# Substitution energy, change in volume per atom and distance to the site's neighbours of lead-doped crystals that contain titanium

For 21 lead-doped crystals that contain titanium I calculated substitution energy, change in volume per atom and distance to the site's neighbours with r2SCAN. The runs were done in the unnamed plane-wave code, and the results are in the table.

| crystal | crystal structure | defect | substitution energy (eV) | change in volume (%) | mean distance to neighbours (Å) |
|---|---|---|---|---|---|
| HfTi2CN2 | Imm2 | Pb-doped, cell of 30 atoms | 8.3 | 4.092 | 2.364 |
| TiTaAl2 | C2/m | Pb-doped, cell of 36 atoms | 1.8 | 1.407 | 2.924 |
| TiAl6Mo | C2/m | Pb-doped, cell of 48 atoms | 4.8 | 2.913 | 2.941 |
| TiAl | P4/mmm | Pb-doped, cell of 32 atoms | 1.0 | 1.586 | 2.926 |
| Ti5Ga4 | P6_3/mcm | Pb-doped, cell of 36 atoms | 0.7 | 1.977 | 2.932 |
| Ti5Sn3 | P6_3/mcm | Pb-doped, cell of 32 atoms | 0.8 | 0.409 | 2.954 |
| Ti2Al2Cu2PtIr | P-4m2 | Pb-doped, cell of 32 atoms | 2.2 | 2.192 | 2.799 |
| Ti2TaVSi4 | Pmm2 | Pb-doped, cell of 32 atoms | 3.0 | 4.016 | 2.954 |
| Zr2HfTiN4 | P2/m | Pb-doped, cell of 32 atoms | 7.6 | 3.070 | 2.441 |
| Ti | P6/mmm | Pb-doped, cell of 36 atoms | 0.0 | 0.753 | 3.019 |
| HfTi4N4 | I4/m | Pb-doped, cell of 36 atoms | 7.8 | 2.770 | 2.408 |
| Ti2O3 | R-3c | Pb-doped, cell of 40 atoms | 5.8 | 3.008 | 2.403 |
| Hf3Ti3C2N4 | Cm | Pb-doped, cell of 36 atoms | 7.6 | 3.715 | 2.436 |
| Ti3AlC | Pm-3m | Pb-doped, cell of 40 atoms | 0.7 | 0.793 | 3.015 |
| BaCaTi2O6 | Amm2 | Pb-doped, cell of 40 atoms | 4.3 | -0.452 | 2.836 |
| NaTiO2 | R3m | Pb-doped, cell of 28 atoms | 5.6 | 8.572 | 2.418 |
| Ti3In | P6_3/mmc | Pb-doped, cell of 24 atoms | 0.2 | 0.412 | 2.967 |
| ZrTi4N5 | C2/m | Pb-doped, cell of 30 atoms | 8.5 | 4.750 | 2.373 |
| Ti3Ga | P6_3/mmc | Pb-doped, cell of 24 atoms | 1.1 | 2.377 | 2.913 |
| ZrTiInN | P-6m2 | Pb-doped, cell of 32 atoms | 0.6 | 0.429 | 3.093 |
| Ti2AlN | P6_3/mmc | Pb-doped, cell of 32 atoms | 5.1 | 3.427 | 2.691 |

As a rule, substitution energy and change in volume per atom go up together here: a higher substitution energy mostly comes with a larger change in volume per atom. Pb-doped BaCaTi2O6 goes against this: its substitution energy is higher than that of Pb-doped Ti5Ga4 (4.3 eV against 0.7 eV), yet its change in volume per atom is smaller (-0.452 % against 1.977 %). A further exception is Pb-doped HfTi4N4 against Pb-doped Ti2TaVSi4. Pb-doped HfTi4N4 has 7.8 eV for substitution energy and Pb-doped Ti2TaVSi4 has 3.0 eV, so Pb-doped HfTi4N4 has the higher substitution energy, while the change in volume per atom of Pb-doped HfTi4N4 (2.770 %) is smaller than that of Pb-doped Ti2TaVSi4 (4.016 %). Change in volume per atom ranges from -0.452 % for Pb-doped BaCaTi2O6 to 8.572 % for Pb-doped NaTiO2.